**Calculated elastic constant C13, longitudinal speed of sound and transverse speed of sound for crystals of space group I-4m2**

This page collects calculated elastic constant C13, longitudinal speed of sound and transverse speed of sound for 12 crystals of space group I-4m2. The calculations used MACE-MPA-0 in MACE.

```
crystal	C13 (GPa)	longitudinal speed of sound (km/s)	transverse speed of sound (km/s)
ZrHfSiGeO8	139.9	7.24	3.776
HfGeO4	128.4	6.03	3.012
GeSnO4	112.0	6.42	3.323
Ti2Mo2CN	107.7	6.43	3.564
GdYSi4	74.0	5.15	2.641
CuAg2Sn	67.6	3.14	1.207
AlGa2P3	66.7	6.42	3.507
Na2LaNdO4	61.1	5.34	2.894
Zn4HgS5	56.0	4.59	2.366
GaIn2As2P	50.9	4.36	2.281
Si2Ge3Sn	50.7	4.72	2.486
Mg3Se2S	43.8	5.17	2.546
```

ZrHfSiGeO8 has the highest transverse speed of sound here (3.776 km/s). CuAg2Sn has the lowest (1.207 km/s). On the whole, the transverse speed of sound is higher in crystals whose longitudinal speed of sound is higher. Mg3Se2S and GdYSi4 go against this tendency. Mg3Se2S has the higher longitudinal speed of sound (5.17 km/s against 5.15 km/s), but its transverse speed of sound is lower (2.546 km/s against 2.641 km/s). Averaged over the 4 crystals that contain oxygen, the transverse speed of sound is 3.251 km/s. For the rest it is 2.575 km/s.